Results for crystals that contain sulfur: density, volume per atom and band gap

Listed below are 6 crystals that contain sulfur together with their density, volume per atom and band gap, as obtained from calculations with r2SCAN+D4 in the unnamed code.

| crystal | structure | density (g/cm³) | volume per atom (Å³) | band gap (eV) |
|---|---|---|---|---|
| H2C6S2I2O | P-1 | 3.06 | 17.01 | 0.000 |
| H2C5S2BrN2 | P2_1/c | 2.15 | 15.09 | 1.427 |
| Ga8Se5S3 | P3m1 | 4.63 | 23.51 | 1.548 |
| CdS | zinc blende | 4.78 | 25.10 | 1.569 |
| CuCSN | R3m | 3.03 | 16.68 | 2.329 |
| ZnS | P6_3mc | 4.18 | 19.35 | 2.780 |

Of all crystals listed, CdS shows the largest volume per atom (25.10 Å³). At the other end of the range stands H2C5S2BrN2, with 15.09 Å³. When the rows are arranged by density, the values of volume per atom are found in the same order throughout, with no exception. Taken as a group, the 3 crystals that contain carbon have a mean volume per atom of 16.26 Å³, against 22.65 Å³ for the rest of the table.